We calculated the band gaps of 10 crystals of space group Fm-3m that contain chlorine with PBEsol in FLEUR. The table collects the results. The structures had been relaxed with PBE before these calculations. Mean atomic masses are taken from the formulas, not from the calculations.

| crystal | band gap (eV) | mean atomic mass (u) |
|---|---|---|
| Cs2NaLuCl6 | 5.14 | 67.6 |
| Cs2TeCl6 | 2.71 | 67.3 |
| Cs2LiInCl6 | 2.64 | 60.0 |
| Rb2TeCl6 | 2.60 | 56.8 |
| K2TeCl6 | 2.49 | 46.5 |
| Rb2SnCl6 | 2.45 | 55.8 |
| Cs2PtCl6 | 1.99 | 74.8 |
| Rb2PtCl6 | 1.84 | 64.3 |
| Cs2TaCl6 | 0.00 | 73.3 |
| Cs2InCuCl6 | 0.00 | 65.7 |

Across the table, the mean atomic mass gives no clear indication of the band gap. For Cs2NaLuCl6 and Cs2TeCl6, the mean atomic mass is almost the same (67.6 u, 67.3 u), while the band gap differs clearly (5.14 eV, 2.71 eV). In the series K2TeCl6 2.49 eV, Rb2TeCl6 2.60 eV, Cs2TeCl6 2.71 eV, one element moves down its group and the band gap increases at each step.